## On the band gaps of crystals that contain titanium

The table lists band gaps for 8 crystals that contain titanium, calculated with HSE12 in VASP. These calculations use structures relaxed with HSE06. The column of mean atomic mass needs no calculation, since the formula fixes it.

```
crystal           mean atomic mass (u)  band gap (eV)
TiSiO4 (P6_3mc)                  23.32           6.47
TiO2 (P6_3/mmc)                  26.62           5.51
Zr2TiSnO8 (C222)                 39.75           5.47
TiO2 (Pnma)                      26.62           4.62
ZrTiO4 (I-4m2)                   33.85           4.28
BaCaTi2O6 (Pmm2)                 36.91           4.24
BaSrTi2O6 (Pmm2)                 41.67           4.14
BaTi2PbO6 (Pmm2)                 53.63           3.69
```

- A larger band gap mostly goes with a lower mean atomic mass.
- One case against the tendency is Zr2TiSnO8 versus ZrTiO4: band gap 5.47 eV against 4.28 eV, but mean atomic mass 39.75 u against 33.85 u, so the mean atomic mass of Zr2TiSnO8 is higher.
- Values of band gap run from 3.69 eV (BaTi2PbO6) up to 6.47 eV (TiSiO4).
- Averaged over the 3 crystals that contain barium, the band gap is 4.02 eV. For the rest it is 5.27 eV.
- Similar band gap, different mean atomic mass: TiO2 (P6_3/mmc) has 5.51 eV and 26.62 u, Zr2TiSnO8 has 5.47 eV and 39.75 u.